The table below lists the volume per atom and formation energy of 10 crystals that contain titanium. All values were calculated with PBE in VASP.

| crystal | volume per atom (Å³) | formation energy (eV/atom) |
|---|---|---|
| RbNaTiF6 (F-43m) | 17.11 | −3.24 |
| La2TiFeO6 (P4/mmm) | 12.12 | −2.82 |
| CeTiSO2 (P4/mmm) | 15.06 | −2.45 |
| Ti3GeO8 (P4/mmm) | 9.42 | −2.31 |
| Sc2TiPbO6 (P4/mmm) | 12.88 | −2.16 |
| TiNb4N5 (I4/mmm) | 10.58 | −1.16 |
| TiAlCuRh (P4mm) | 14.16 | −0.55 |
| Ti4CoBi2 (I4/mcm) | 19.55 | −0.32 |
| HfTiFe2H2 (Amm2) | 10.34 | −0.21 |
| Ti3Nb (Fm-3m) | 17.36 | 0.07 |

Sorting the crystals by formation energy leaves their volumes per atom without a recognizable pattern. A mean formation energy of −2.44 eV/atom holds for the 4 crystals that contain oxygen. The rest have a mean of −0.90 eV/atom. The formation energy is highest for Ti3Nb (0.07 eV/atom). It is lowest for RbNaTiF6 (−3.24 eV/atom).